Summary of lattice parameter b, lattice parameter c, product of resistivity and mean free path and formation energy for crystals of space group Pmma

This table holds calculated lattice parameter b, lattice parameter c, product of resistivity and mean free path and formation energy for 6 crystals of space group Pmma, obtained with r2SCAN in the unnamed plane-wave code.

```
crystal	b (Å)	c (Å)	resistivity × mean free path (×10⁻¹⁶ Ω m²)	formation energy (eV/atom)
TiIn	3.0165	5.177	13.1	-0.181
TiAl	2.8547	4.869	12.4	-0.407
TiNi	2.8520	4.589	10.4	-0.383
IrW	2.7662	4.826	7.4	-0.298
IrMo	2.7580	4.824	6.8	-0.340
AgMo	2.6816	5.256	8.3	0.543
```

At the top of the range in product of resistivity and mean free path stood TiIn with 13.1 ×10⁻¹⁶ Ω m², and at the bottom IrMo with 6.8 ×10⁻¹⁶ Ω m². As a tendency, crystals with a larger product of resistivity and mean free path also showed a larger lattice parameter b.

One exception was AgMo: its product of resistivity and mean free path was larger than that of IrW (8.3 ×10⁻¹⁶ Ω m² against 7.4 ×10⁻¹⁶ Ω m²), yet its lattice parameter b was smaller (2.6816 Å against 2.7662 Å). Taken as a group, the 3 crystals that contain titanium averaged 12.0 ×10⁻¹⁶ Ω m² in product of resistivity and mean free path, the remaining ones 7.5 ×10⁻¹⁶ Ω m².